### Electron affinity, ionisation energy and minimum direct gap for a set of films that contain germanium

For each of 7 films that contain germanium the table gives electron affinity, ionisation energy and minimum direct gap from optB88-vdW calculations run in CP2K 2026.2. The calculations use structures relaxed previously with PBEsol.

| crystal | crystal structure | film | electron affinity (eV) | ionisation energy (eV) | minimum direct gap (eV) |
|---|---|---|---|---|---|
| TiGeO4(001) | P2_1/c | 4.9 Å | 4.90 | 7.34 | 2.5 |
| Si2GeC(010) | Cm | 3.4 Å | 3.97 | 4.89 | 1.0 |
| Si2Ge(100) | C2/m | 17.5 Å, H-capped | 3.88 | 4.78 | 1.0 |
| Ge2Sb2Te5(010) | Cm | 6.0 Å | 3.87 | 4.42 | 0.6 |
| SiGe(110) | zinc blende | 15.7 Å, H-capped | 3.63 | 4.72 | 1.1 |
| SrAlGeH(11-20) | P3m1 | 4.2 Å | 3.35 | 3.84 | 1.1 |
| SiGe2Sn(11-20) | R3m | 8.2 Å, H-capped | 3.33 | 4.43 | 1.3 |

Of all entries, TiGeO4(001) reaches the largest electron affinity, 4.90 eV, while SiGe2Sn(11-20) has the smallest electron affinity, 3.33 eV. A larger electron affinity generally goes with a higher ionisation energy here, though not in every case. The tendency fails for Ge2Sb2Te5(010) compared with SiGe(110). Its electron affinity is larger (3.87 eV against 3.63 eV), but its ionisation energy is lower (4.42 eV against 4.72 eV).